For 16 crystals that contain nitrogen, density, volume per atom and formation energy were computed at the PBEsol level with the unnamed plane-wave code, as listed below. The mean atomic mass is derived from the composition alone, not from the calculations.

```
crystal         structure  density (g/cm³)  mean atomic mass (u)  volume per atom (Å³)  formation energy (eV/atom)
YSc2AlN4               Cm             4.78                    33                11.374                      −1.691
Zr3Si3N8              P-6             4.13                    34                13.503                      −1.167
HfTiSnN3             I4mm             9.25                    65                11.579                      −0.925
TaNbN2             Cmc2_1            11.77                    75                10.644                      −1.334
Zr3Hf2N5           I4/mmm            10.00                    70                11.638                      −1.911
Ga2InN3            Cmc2_1             6.52                    49                12.584                      −0.380
AlGa2InAsN3            Cm             5.11                    50                16.179                      −0.279
Al4Ga2In2As5N3         Pm             5.01                    56                18.523                      −0.296
WN                WC type            16.33                    99                10.056                      −0.279
InBN2                R-3m             7.22                    38                 8.833                       0.752
InAlN2             Pna2_1             5.55                    42                12.705                      −0.723
AlGaSbN            P222_1             5.29                    58                18.260                      −0.114
Al2In3N5              R3m             5.79                    47                13.431                      −0.463
YScGa2SbN5           Imm2             5.36                    47                14.419                      −0.586
WMoN2                  R3            12.97                    77                 9.855                      −0.501
HfTiVN3              I4mm             8.92                    53                 9.911                      −1.613
```

The density ranges from 4.13 g/cm³ for Zr3Si3N8 to 16.33 g/cm³ for WN. Crystals with a higher mean atomic mass mostly have a higher density as well. Al4Ga2In2As5N3 and InBN2 go against this: Al4Ga2In2As5N3 has the higher mean atomic mass (56 u against 38 u), yet its density is lower, 5.01 g/cm³ against 7.22 g/cm³. Al4Ga2In2As5N3 is less dense than InBN2 despite its heavier atoms, because each atom takes up more room: 18.523 Å³ compared with 8.833 Å³. With density equal to mean atomic mass over volume per atom, that fully accounts for the result. Mean density: 5.25 g/cm³ for the 6 entries that contain aluminium, 9.25 g/cm³ for the rest.